In the table, calculated values of the formation energy, degree of spin polarisation near the Fermi level, density of states near the Fermi level and net spin moment per atom are given for 12 crystals that contain vanadium. The calculations were performed with VASP at the PBE level.

```
crystal	formation energy (eV/atom)	degree of spin polarisation (%)	DOS within 0.2 eV of the Fermi level (states/eV per atom)	net moment per atom (μB)
Ta2NbV2CrC4 (Pm)	-0.45	4.7	0.6	0.0
VSi3C4 (P3m1)	-0.10	20.5	0.3	0.1
VGeSnC (P-4m2)	0.54	26.6	0.6	0.3
ZrVN2 (Pmm2)	-1.11	32.4	0.6	0.2
TaV2MoSe6 (R3)	-0.56	62.4	0.6	0.3
VPbS3 (P6_3/mmc)	-0.54	79.2	0.7	0.1
NaLaVO4 (I4mm)	-2.66	86.8	0.5	0.1
VPd3 (Cu3Au type)	-0.23	87.7	1.2	0.3
HfV2O6 (C222)	-2.65	97.0	0.2	0.2
VInO3 (R32)	-1.84	98.5	0.5	0.4
V2CdGeO6 (R3)	-1.82	99.9	0.6	0.2
ZrHfVO6 (P3m1)	-2.93	100.0	0.3	0.1
```

Crystals with a higher degree of spin polarisation near the Fermi level tend to have a lower formation energy. Not every pair fits. For VPd3 the degree of spin polarisation near the Fermi level is 87.7 % and the formation energy is -0.23 eV/atom. For ZrVN2 they are 32.4 % and -1.11 eV/atom. The formation energy of VPd3 is higher, although its degree of spin polarisation near the Fermi level is higher. The mean formation energy is -2.38 eV/atom for the 5 crystals that contain oxygen and -0.35 eV/atom for those that do not.